Listed: 17 point defects in crystals that contain titanium, with their distance to the site's neighbours, change in volume per atom and density of states near the Fermi level from r2SCAN calculations in the unnamed code.

| crystal | crystal structure | defect | mean distance to neighbours (Å) | change in volume (%) | DOS within 0.4 eV of the Fermi level (states/eV per atom) |
|---|---|---|---|---|---|
| TiAl | P4/mmm | 25% Zr | 2.8808 | 5.3 | 0.78 |
| TiPt3 | Cu3Au type | Fe-doped, cell of 32 atoms | 2.7298 | −0.6 | 0.55 |
| Zr2Ti3N5 | R-3m | 20% O | 2.2327 | 0.9 | 0.45 |
| TiNi | P2_1/m | 12.5% Ag, −1.5% biaxial strain in the (010) plane | 2.7005 | 2.6 | 0.83 |
| Ti5Si3 | P6_3/mcm | V-doped, cell of 48 atoms | 2.5625 | −0.6 | 0.63 |
| HfTiIr2Si4 | Pm | 25% Zn, +2% biaxial strain in the (001) plane | 2.6363 | 0.5 | 0.35 |
| ZrTiSi4 | Amm2 | Mo-doped, cell of 30 atoms | 2.6760 | −0.4 | 0.31 |
| TiAl2 | I4_1/amd | Hg-doped, cell of 24 atoms | 2.8507 | 1.3 | 0.43 |
| Zr2HfTiSi4 | Pm | 25% Ta | 2.7068 | −2.2 | 0.33 |
| ZrTiH2 | Pmmm | W-doped, cell of 32 atoms | 1.8418 | −0.9 | 0.54 |
| Hf5TiN6 | P-3m1 | 4.17% C | 2.1822 | 0.3 | 0.30 |
| TiTaNb2N4 | P3m1 | 25% C, +1.5% biaxial strain in the (0001) plane | 2.1446 | −0.3 | 0.31 |
| TiCo2NiSi5 | Imm2 | W-doped, cell of 36 atoms | 2.5809 | −0.1 | 0.32 |
| Ti2N | rutile | 12.5% Hf | 2.1743 | 3.3 | 0.46 |
| Hf2TiNbC4 | C2/m | Cl-doped, cell of 32 atoms | 2.5082 | 3.0 | 0.25 |
| Ti3Ta3Al2C4 | P3m1 | 8.33% Ag | 2.5094 | 0.6 | 0.34 |
| Ti3Nb2CN4 | Cm | 16.7% Ta | 2.1749 | −0.1 | 0.39 |

The change in volume per atom does not follow the density of states near the Fermi level in any clear way.